The table below gathers 8 crystals that contain cadmium and gives their longitudinal speed of sound, mean nearest-neighbour distance and transverse speed of sound, all calculated with PBEsol in VASP.

| crystal | structure | longitudinal speed of sound (km/s) | mean nearest-neighbour distance (Å) | transverse speed of sound (km/s) |
|---|---|---|---|---|
| Cs2Cd2Br3Cl3 | R-3m | 3.395 | 2.8845 | 1.8 |
| MgCdHgTe3 | Imm2 | 3.127 | 2.8002 | 1.5 |
| Mg3CdTe4 | Cm | 3.512 | 2.7901 | 1.6 |
| Cd3HgSe3S | R3m | 3.497 | 2.5796 | 1.6 |
| Zn3CdS4 | P-43m | 5.016 | 2.3550 | 2.5 |
| MgCd3O4 | Pm-3m | 5.626 | 2.3132 | 2.9 |
| CaCdO2 | P-4m2 | 4.591 | 2.2129 | 1.8 |
| Zn3CdO4 | Amm2 | 5.182 | 1.9830 | 2.2 |

- Of all the crystals listed, Cs2Cd2Br3Cl3 has the largest mean nearest-neighbour distance, namely 2.8845 Å, and Zn3CdO4 the smallest, namely 1.9830 Å.
- As a rule, crystals with a higher longitudinal speed of sound here have a smaller mean nearest-neighbour distance, though the pattern is not without exceptions.
- The comparison between Cs2Cd2Br3Cl3 and MgCdHgTe3 breaks the pattern. The longitudinal speed of sound is 3.395 km/s for Cs2Cd2Br3Cl3 and 3.127 km/s for MgCdHgTe3, but the mean nearest-neighbour distance of Cs2Cd2Br3Cl3, 2.8845 Å, is larger than the 2.8002 Å found for MgCdHgTe3.